Point defects in crystals that contain rhodium: computed change in volume per atom, density of states near the Fermi level, maximum atomic spin moment and distance to the site's neighbours

In the following table, 9 point defects in crystals that contain rhodium are compared by their change in volume per atom, density of states near the Fermi level, maximum atomic spin moment and distance to the site's neighbours, each value calculated with r2SCAN in VASP.

```
crystal,crystal structure,defect,change in volume (%),DOS within 0.4 eV of the Fermi level (states/eV per atom),max. spin moment of an atom (μB),mean distance to neighbours (Å)
CaRhO3,Cmcm,16.7% N,0.16,0.2,0.3,1.818
Al2CoRh,P4/mmm,12.5% Pd,0.46,0.3,0.8,2.731
Al4RhIr,P4/mmm,"Mn-doped, cell of 24 atoms",0.06,0.3,2.6,2.572
Al2CuRh,P4/mmm,25% Fe,-1.31,0.3,1.3,2.505
Rh3Pb2Se2,R-3m,"Mn-doped, cell of 28 atoms",-1.51,0.4,4.5,2.929
RhRu7,P-6m2,3.57% Mn,-0.03,0.9,3.3,2.683
Co7Rh3,P3m1,4.76% Fe,0.23,1.0,2.9,2.538
CrRh3,Cu3Au type,16.7% Pt,1.15,1.1,2.9,2.691
Rh,fcc,3.7% Fe,-0.28,1.3,3.3,2.668
```

Mn-doped Rh3Pb2Se2 has the largest maximum atomic spin moment in the table, 4.5 μB, and CaRhO3 with 16.7% N the smallest maximum atomic spin moment, 0.3 μB. Where the density of states near the Fermi level is higher, the maximum atomic spin moment is mostly larger too. CrRh3 with 16.7% Pt and Mn-doped Rh3Pb2Se2 run against this tendency: the density of states near the Fermi level of CrRh3 with 16.7% Pt is higher (1.1 states/eV per atom against 0.4 states/eV per atom), yet its maximum atomic spin moment is smaller (2.9 μB against 4.5 μB). A mean maximum atomic spin moment of 1.6 μB is found for the 3 crystals that contain aluminium, compared with 2.9 μB for the others.